For this exercise I calculated the minimum direct gaps of 13 crystals of three elements with MS1, running VASP 6.6.1, and collected the results in the table below. The crystal structures come from an earlier relaxation with HSE06. The formula alone fixes the mean atomic mass, so this column does not depend on the calculations.

```
crystal    structure  mean atomic mass (u)  minimum direct gap (eV)
Pb5Te3Se2       R-3m                 157.7                    0.643
GaCuTe2        I-42d                  97.1                    0.454
Sc2GeTe4       I-4m2                  96.1                    0.512
SiPb6O8        F-43m                  93.3                    2.606
Mg3Hg2Se5      I-4m2                  86.9                    0.864
LaTaO4          Pbca                  64.0                    2.950
LaCuO2          R-3m                  58.6                    2.928
SiSn6O8        F-43m                  57.9                    1.904
GaCuS2         I-42d                  49.3                    1.164
Al2AsP        Pmn2_1                  40.0                    2.145
SiGe6O8        F-43m                  39.5                    2.971
Sc5GaN6         C2/m                  31.5                    1.764
Mg2V2O7         C2/m                  23.9                    3.209
```

In most cases, the crystals whose mean atomic mass is higher are those whose minimum direct gap is smaller. Not every pair fits. The minimum direct gap of LaTaO4 is larger than that of Sc5GaN6 (2.950 eV against 1.764 eV), although the mean atomic mass of LaTaO4 is higher (64.0 u against 31.5 u). I expected a steady trend along SiGe6O8 2.971 eV, SiSn6O8 1.904 eV, SiPb6O8 2.606 eV, a series in which just one element moves down a group, but the minimum direct gap changes direction.